## Crystals of space group P4/mmm that contain iridium: minimum optical phonon frequency and Young's modulus

The following table gives minimum optical phonon frequency and Young's modulus for 9 crystals of space group P4/mmm that contain iridium. These are calculated values, obtained with GPAW at the PBEsol level.

```
crystal	min. optical phonon at Γ (cm⁻¹)	Young's modulus (GPa)
Hg2Ir	69.5	141.08
AlGaIr2	92.1	184.68
TaCuIr2	96.6	340.11
Ta2IrW	110.6	249.68
TaIr	126.4	322.40
Al3Co2Ir	126.9	302.08
NbRhIr2	139.9	501.63
TiAl5Ir	142.6	172.74
Al2Ir	189.9	194.62
```

At the top of the range for Young's modulus is NbRhIr2, with 501.63 GPa. At the bottom is Hg2Ir, with 141.08 GPa. For this set of crystals, knowing the minimum optical phonon frequency gives little guide to the Young's modulus. Averaged over the 4 crystals that contain aluminium, the Young's modulus is 213.53 GPa. For the others the mean is 310.98 GPa. The minimum optical phonon frequency hardly differs between NbRhIr2 and TiAl5Ir (139.9 cm⁻¹, 142.6 cm⁻¹), whereas the Young's modulus does (501.63 GPa, 172.74 GPa).